Calculated with rSCAN in VASP 6.6.1: volume per atom and minimum direct gap of 8 crystals of four elements.

```
crystal	structure	volume per atom (Å³)	minimum direct gap (eV)
KAlSiO4	P31c	14.326	5.2
Ba2ScNbO6	P4/mmm	14.151	0.9
Ca2ZrSnO6	Fm-3m	13.397	4.5
BaTi2PbO6	P4/mmm	12.408	2.2
SrTi2PbO6	P4/mmm	12.013	2.4
CaTi2PbO6	P4/mmm	11.762	2.4
AlInCu2O4	P-3m1	11.739	1.8
Ca2TaAlO6	P4/mmm	11.526	2.7
```

The minimum direct gap ranges from 0.9 eV for Ba2ScNbO6 to 5.2 eV for KAlSiO4. No clear link between volume per atom and minimum direct gap appears here. Such calculations leave open whether all of these crystals can be made. Some of them exist only on paper.